Here we look at 18 films with (11-20) faces that contain oxygen. For each one, LDA calculations in SIESTA gave the minimum direct gap and electron affinity shown in the table. The structures themselves were relaxed with PBE, not with the method used for the values.

```
crystal           crystal structure                     film  minimum direct gap (eV)  electron affinity (eV)
LiBiO3(11-20)                  R-3c                    5.5 Å                     0.23                   6.896
Li2NbBiO6(11-20)                R-3                   10.5 Å                     0.78                   6.640
ZnSnO3(11-20)                   R3c                   10.7 Å                     0.74                   6.343
ZnGeO3(11-20)                   R-3                    7.6 Å                     1.66                   5.836
InGaZnO4(11-20)                 R3m                    6.7 Å                     1.58                   5.167
Li2IrReO6(11-20)                R-3                    5.1 Å                     0.35                   4.937
ScInO3(11-20)                   R3c                    5.5 Å                     1.85                   4.887
MgGaInO4(11-20)                 R3m                    5.1 Å                     1.38                   4.622
Y2Al2SeO5(11-20)                  –  11 Å, Se at the surface                     2.57                   4.507
Y2Al2SO5(11-20)                   –   11 Å, S at the surface                     3.11                   4.352
LiNbO3(11-20)                   R3c                   10.4 Å                     3.00                   3.896
MgZnO2(11-20)                  P3m1                    8.2 Å                     2.13                   3.809
LiTaO3(11-20)                   R3c                   10.4 Å                     3.27                   3.589
ScAlO3(11-20)                   R3c                    7.7 Å                     3.60                   3.278
HfAl2PbO6(11-20)              P-3m1                    5.2 Å                     2.05                   3.075
YAlO3(11-20)                      –   11 Å, O at the surface                     3.95                   2.769
MgO(11-20)                 P6_3/mmc                    5.3 Å                     3.10                   2.427
KCaCO3F(11-20)                P-6m2                    5.2 Å                     4.18                   1.527
```

The minimum direct gap ranges from 0.23 eV for LiBiO3(11-20) up to 4.18 eV for KCaCO3F(11-20). There is a clear tendency in the table. Crystals whose electron affinity is larger usually have a minimum direct gap that is smaller.

HfAl2PbO6(11-20) and Y2Al2SO5(11-20) break the rule: Y2Al2SO5(11-20) has a larger electron affinity (4.352 eV against 3.075 eV) and still a larger minimum direct gap (3.11 eV against 2.05 eV). The same happens with ScAlO3(11-20) and MgO(11-20): the electron affinity of ScAlO3(11-20) is larger (3.278 eV against 2.427 eV), but its minimum direct gap of 3.60 eV is larger than the 3.10 eV of MgO(11-20). Averaged over the 3 crystals that contain yttrium, the minimum direct gap is 3.21 eV. The remaining crystals average 1.99 eV.